Calculated density, Fermi velocity, density of states near the Fermi level and mean nearest-neighbour distance for elemental crystals

Below you will find 10 elemental crystals, each with its density, Fermi velocity, density of states near the Fermi level and mean nearest-neighbour distance as calculated in CP2K with optB88-vdW.

| crystal | density (g/cm³) | mean Fermi velocity (×10⁵ m/s) | DOS within 0.2 eV of the Fermi level (states/eV per atom) | mean nearest-neighbour distance (Å) |
|---|---|---|---|---|
| W (fcc) | 18.62 | 4.650 | 1.3 | 2.8513 |
| Tc (fcc) | 11.17 | 6.831 | 1.1 | 2.7408 |
| Mo (fcc) | 9.86 | 5.599 | 1.3 | 2.8377 |
| Ag (P6_3/mmc) | 9.81 | 13.849 | 0.3 | 2.9558 |
| Ag (R-3m) | 9.81 | 13.469 | 0.3 | 2.9534 |
| Cu (fcc) | 8.65 | 11.027 | 0.3 | 2.5839 |
| Zr (bcc) | 6.69 | 4.111 | 1.6 | 3.0862 |
| V (bcc) | 6.34 | 3.917 | 1.8 | 2.5883 |
| Ba (bcc) | 3.69 | 3.597 | 1.1 | 4.3142 |
| Na (bcc) | 1.05 | 10.986 | 0.4 | 3.6119 |

- On the whole, the Fermi velocity goes down as the density of states near the Fermi level goes up: where the density of states near the Fermi level is higher, the Fermi velocity is mostly lower.
- Compare W with Ba: the density of states near the Fermi level is 1.3 states/eV per atom for W and 1.1 states/eV per atom for Ba, so W has the higher density of states near the Fermi level. Even so, its Fermi velocity of 4.650 ×10⁵ m/s is higher than the 3.597 ×10⁵ m/s of Ba.
- The Fermi velocity ranges from 3.597 ×10⁵ m/s for Ba up to 13.849 ×10⁵ m/s for Ag (P6_3/mmc).